Films that contain platinum, calculated work function and density of states near the Fermi level

The table lists the work function and density of states near the Fermi level of 13 films that contain platinum, calculated with PBEsol in SIESTA. Before these calculations, each structure was relaxed with r2SCAN.

| crystal | crystal structure | film | work function (eV) | DOS within 0.2 eV of the Fermi level (states/eV per atom) |
|---|---|---|---|---|
| Cu3Pt(311) | Cu3Au type | 6.6 Å | 4.7 | 0.4 |
| LaInPt(10-10) | P-62m | 19.8 Å | 2.5 | 0.8 |
| BaPtGe(001) | P2_13 | 6.7 Å | 2.5 | 0.5 |
| PtTe(10-10) | NiAs type | 14.6 Å | 4.7 | 0.6 |
| Al2Pt(311) | antifluorite | 7.1 Å | 4.3 | 0.5 |
| PtRu(11-20) | WC type | 9.6 Å | 4.8 | 1.5 |
| PdPt(110) | P4/mmm | 5.8 Å | 5.4 | 1.9 |
| PdPtSi2(010) | Pmn2_1 | 11.1 Å | 4.8 | 0.3 |
| Ni4PdPt2(11-20) | R3m | 6.6 Å | 4.7 | 1.8 |
| Cu5Pt(001) | P2/m | 12.5 Å | 5.0 | 0.4 |
| Cu2Pt(010) | P2_1/m | 6.8 Å | 4.5 | 0.5 |
| InPt3(311) | Cu3Au type | 6.0 Å | 4.8 | 0.9 |
| BaPtSi3(100) | I4mm | 4.4 Å | 3.1 | 0.6 |

- Here density of states near the Fermi level and work function vary without a clear connection.
- The highest density of states near the Fermi level in the table belongs to PdPt(110) (1.9 states/eV per atom), the lowest to PdPtSi2(010) (0.3 states/eV per atom).
- Averaged over the 3 crystals that contain palladium, the density of states near the Fermi level is 1.3 states/eV per atom. For the remaining crystals it is 0.7 states/eV per atom.